The table gives calculated values of the mean nearest-neighbour distance and density for 11 crystals that contain boron. The calculations were done in the chgnet package with CHGNet 0.3.0. It should be said that the mean atomic mass is taken from the formula and not from the calculations.

| crystal | mean nearest-neighbour distance (Å) | density (g/cm³) | mean atomic mass (u) |
|---|---|---|---|
| CaSnB2O6 (R-3) | 1.5587 | 4.025 | 27.6 |
| AlBAs2 (P3m1) | 2.2229 | 4.315 | 46.9 |
| BN (zinc blende) | 1.5685 | 3.468 | 12.4 |
| Y3FeB7 (Cmcm) | 2.0442 | 5.275 | 36.2 |
| Re3B (Cmcm) | 2.2320 | 18.730 | 142.4 |
| BN (wurtzite) | 1.5681 | 3.454 | 12.4 |
| ScBP2 (Amm2) | 2.0603 | 3.200 | 29.4 |
| FeB (Pnma) | 1.9641 | 6.924 | 33.3 |
| TiB (Pnma) | 2.0408 | 4.543 | 29.3 |
| Al2BN3 (P3m1) | 1.7188 | 3.274 | 17.8 |
| AlB3Sb4 (P-43m) | 2.3561 | 5.409 | 68.3 |

When the crystals are compared, those with a higher mean atomic mass usually also show a larger mean nearest-neighbour distance, though there may be exceptions. CaSnB2O6 and BN (zinc blende) go against this tendency. CaSnB2O6 has the higher mean atomic mass of the two (27.6 u against 12.4 u), but its mean nearest-neighbour distance (1.5587 Å) is smaller than that of BN (zinc blende) (1.5685 Å). AlB3Sb4 has the largest mean nearest-neighbour distance in the table (2.3561 Å), while the smallest mean nearest-neighbour distance belongs to CaSnB2O6 (1.5587 Å).